Calculated Poisson's ratio, lattice parameter a and transverse speed of sound of crystals of space group Pm that contain selenium

Below are 13 crystals of space group Pm that contain selenium with their Poisson's ratio, lattice parameter a and transverse speed of sound. The values come from calculations with Stillinger-Weber, run in LAMMPS.

| crystal | Poisson's ratio | a (Å) | transverse speed of sound (km/s) |
|---|---|---|---|
| Zn4Te3Se | 0.323 | 6.92 | 2.16 |
| Zn8Te5Se2S | 0.325 | 7.24 | 2.38 |
| Hg6TeSe3S2 | 0.344 | 7.45 | 1.53 |
| Zn7CdTe4Se2S2 | 0.320 | 7.18 | 2.46 |
| Zn3HgTe2Se2 | 0.325 | 6.00 | 2.03 |
| Zn5CdHg2Se8 | 0.315 | 7.11 | 2.07 |
| Cd10Te3Se5S2 | 0.268 | 7.52 | 2.22 |
| Zn2Cd2Te2SeS | 0.302 | 7.35 | 2.25 |
| Cd2Hg6Te6SeS | 0.337 | 6.35 | 1.48 |
| Zn3HgSeS3 | 0.337 | 6.47 | 2.25 |
| Zn6Te3Se2S | 0.320 | 7.21 | 2.48 |
| ZnHg3TeSe2S | 0.342 | 7.38 | 1.64 |
| ZnHg3SeS3 | 0.335 | 6.70 | 1.89 |

No clear tendency connects the Poisson's ratio with the lattice parameter a in these crystals. The lattice parameter a is largest for Cd10Te3Se5S2 (7.52 Å) and smallest for Zn3HgTe2Se2 (6.00 Å).